## Calculated net spin moment per atom and band gap for crystals that contain fluorine

Calculated with TPSS in VASP, the net spin moment per atom and band gap of 8 crystals that contain fluorine are collected in the table below. Before these calculations, all structures had been relaxed with r2SCAN.

```
crystal	net moment per atom (μB)	band gap (eV)
LiCu2F6 (P321)	0.333	0.00
Mg2ZnCoF8 (P-1)	0.250	1.55
HfTiF6 (Fm-3m)	0.250	0.00
Mg4Zn2CoNiF16 (P-1)	0.208	1.54
Mg2ZnNiF8 (P-1)	0.167	2.39
KNiF3 (cubic perovskite)	0.000	2.11
RbMnF3 (cubic perovskite)	0.000	3.04
MnTlF3 (cubic perovskite)	0.000	2.01
```

Where the band gap is larger, the net spin moment per atom is usually smaller. Mg2ZnNiF8 and MnTlF3 run against this tendency: Mg2ZnNiF8 has the larger band gap (2.39 eV against 2.01 eV), yet its net spin moment per atom is larger, 0.167 μB against 0.000 μB.